CP2K 2026.2 calculations with PBE+D3(BJ) provided the effective electron mass and effective hole mass of the 8 crystals of space group Cm that contain arsenic in the table. The crystal structures were relaxed beforehand with PBEsol, a different method from the one used for these values. The mean atomic mass is not a result of the calculations. It follows from the chemical formula.

```json
[
  {"crystal": "Ga3In3As2P4", "electron mass (mₑ)": 0.047, "hole mass (mₑ)": 0.1, "mean atomic mass (u)": 68.9},
  {"crystal": "AlIn5As2P4", "electron mass (mₑ)": 0.049, "hole mass (mₑ)": 0.1, "mean atomic mass (u)": 72.9},
  {"crystal": "AlGa2As3", "electron mass (mₑ)": 0.051, "hole mass (mₑ)": 0.1, "mean atomic mass (u)": 65.2},
  {"crystal": "Ga3In3AsP5", "electron mass (mₑ)": 0.063, "hole mass (mₑ)": 0.1, "mean atomic mass (u)": 65.3},
  {"crystal": "Ga5As2P3", "electron mass (mₑ)": 0.078, "hole mass (mₑ)": 0.2, "mean atomic mass (u)": 59.1},
  {"crystal": "AlGa5As2P4", "electron mass (mₑ)": 0.128, "hole mass (mₑ)": 0.2, "mean atomic mass (u)": 54.1},
  {"crystal": "Cs4Si2AsP3", "electron mass (mₑ)": 0.553, "hole mass (mₑ)": 0.7, "mean atomic mass (u)": 75.6},
  {"crystal": "Cs4Si2As3P", "electron mass (mₑ)": 0.560, "hole mass (mₑ)": 0.7, "mean atomic mass (u)": 84.4}
]
```

In general, the effective electron mass is larger where the effective hole mass is larger. Cs4Si2As3P has the largest effective electron mass in the table, 0.560 mₑ. The smallest value, 0.047 mₑ, belongs to Ga3In3As2P4.